### Calculated net spin moment per atom and work function of films that contain cobalt

We report the net spin moment per atom and work function of 19 films that contain cobalt. Every value results from a calculation with PBEsol in Quantum ESPRESSO 7.5.

```
crystal,crystal structure,film,net moment per atom (μB),work function (eV)
Fe3Co2(001),I4/mmm,7.0 Å,2.47,4.1
Fe3Co(010),Cmmm,4.0 Å,2.46,4.9
Fe5Co(010),Cmmm,12.0 Å,2.40,5.0
Fe2Co5(110),–,"9 Å, Fe at the surface",2.01,4.1
MnCoAs(100),P4/nmm,3.6 Å,1.48,4.6
Co2Rh(001),Immm,11.5 Å,1.42,4.5
Co2NiPd(110),Pmmm,8.3 Å,1.20,5.1
CoPt(110),P4/mmm,11.3 Å,1.18,5.2
Co2NiPt3(100),C2/m,13.1 Å,0.93,5.5
CoNi2Cu2(110),I4/mmm,5.2 Å,0.61,4.9
CoPd3Pt2(101),–,"14 Å, Co at the surface",0.58,5.1
BeCo(110),CsCl type,3.6 Å,0.53,4.9
AlCo(11-20),R-3m,8.0 Å,0.36,4.2
Co3Si2(11-20),P-6m2,3.8 Å,0.36,4.9
CoNiCu4(11-20),R-3m,3.8 Å,0.29,4.7
CoRuSiGe(100),P2_1,13.9 Å,0.07,4.5
Ti2AlCo3(110),–,"12 Å, Al at the surface",0.03,4.8
LaCoAgGe2(100),I-4m2,6.3 Å,0.02,3.8
Al2CoAg(110),P4/mmm,8.1 Å,0.01,4.8
```

The net spin moment per atom ranges from 0.01 μB for Al2CoAg(110) to 2.47 μB for Fe3Co2(001). The net spin moment per atom and the work function show no clear relation in this table. For the 4 entries that contain iron, the average net spin moment per atom comes to 2.33 μB, while the remaining entries average 0.60 μB.